Table below has 8 films with (001) faces. Columns: work function, surface energy and mean nearest-neighbour distance. All values calculated with PBEsol in VASP.

```
crystal,crystal structure,film,work function (eV),surface energy (J/m²),mean nearest-neighbour distance (Å)
BiSb(001),P2/c,6.4 Å,3.80,0.28,2.907
Al(001),fcc,4.0 Å,4.49,1.17,2.838
LiGe(001),I4_1/amd,11.4 Å,3.39,0.51,2.686
Ni3Sb4(001),C2/m,10.4 Å,4.51,0.41,2.537
Re2Si(001),I4/mmm,9.5 Å,4.77,4.60,2.505
NbWSi4(001),I4_1/amd,4.0 Å,4.43,2.46,2.488
Al2CuPt(001),P2_1,4.8 Å,4.61,1.23,2.460
IrWO4(001),P2_1/c,5.2 Å,5.97,0.79,1.883
```

Crystals with a larger work function mostly have a smaller mean nearest-neighbour distance. Not without exceptions. Compare Ni3Sb4(001) and NbWSi4(001). Ni3Sb4(001) has the larger work function, 4.51 eV against 4.43 eV. But its mean nearest-neighbour distance is larger, 2.537 Å against 2.488 Å. BiSb(001) has the largest mean nearest-neighbour distance in the table, 2.907 Å. IrWO4(001) has the smallest, 1.883 Å.